Calculated minimum direct gaps of crystals with the cubic perovskite structure that contain fluorine

I computed the minimum direct gaps of 8 crystals with the cubic perovskite structure that contain fluorine at the LDA level with FLEUR, and the table below summarizes the values. All calculations used structures that had previously been relaxed with PBEsol. Unlike the other columns, the mean atomic mass was not calculated but obtained from the formula.

| crystal | minimum direct gap (eV) | mean atomic mass (u) |
|---|---|---|
| KSnF3 | 1.480 | 43.0 |
| CsPbF3 | 2.539 | 79.4 |
| KPbF3 | 2.761 | 60.7 |
| KHgF3 | 2.905 | 59.3 |
| KCdF3 | 4.582 | 41.7 |
| KZnF3 | 5.381 | 32.3 |
| BaLiF3 | 6.594 | 40.3 |
| KMgF3 | 7.290 | 24.1 |

Of the crystals in the table, KMgF3 has the largest minimum direct gap (7.290 eV) and KSnF3 the smallest (1.480 eV). In general, the minimum direct gap is smaller where the mean atomic mass is higher, though not in every case. The tendency does not hold for KPbF3 and KSnF3. The mean atomic mass of KPbF3 is higher (60.7 u, against 43.0 u for KSnF3). Its minimum direct gap is larger (2.761 eV, against 1.480 eV). The minimum direct gap falls steadily as one element is replaced by the next heavier member of its group (KZnF3 5.381 eV, KCdF3 4.582 eV, KHgF3 2.905 eV).